Using VASP, PBEsol calculations were carried out for 8 lutetium-doped crystals. The table holds their calculated change in volume per atom and density of states near the Fermi level.

```
crystal,crystal structure,defect,change in volume (%),DOS within 0.4 eV of the Fermi level (states/eV per atom)
ZrAl3,Cu3Au type,"Lu-doped, cell of 32 atoms",0.662,0.4
CeMo2Si2C,Cmmm,"Lu-doped, +1% biaxial strain in the (110) plane, cell of 24 atoms",-0.313,0.9
Na3Hg,I4/mmm,"Lu-doped, cell of 32 atoms",-0.793,0.5
LaRh2B2C,I4/mmm,"Lu-doped, cell of 30 atoms",-1.425,0.4
YB6,Pm-3m,"Lu-doped, cell of 56 atoms",-0.004,0.1
La3Al,Cu3Au type,"Lu-doped, cell of 32 atoms",-0.659,1.1
ScCd3,P6_3/mmc,"Lu-doped, cell of 24 atoms",1.011,0.6
YMg2B6,Cmmm,"Lu-doped, cell of 36 atoms",-0.783,0.2
```

Of all entries, Lu-doped La3Al gave the highest density of states near the Fermi level (1.1 states/eV per atom) and Lu-doped YB6 the lowest (0.1 states/eV per atom). In this set, the density of states near the Fermi level did not follow the change in volume per atom in any clear way. The 3 crystals that contain boron had a mean density of states near the Fermi level of 0.2 states/eV per atom. The others had a mean of 0.7 states/eV per atom.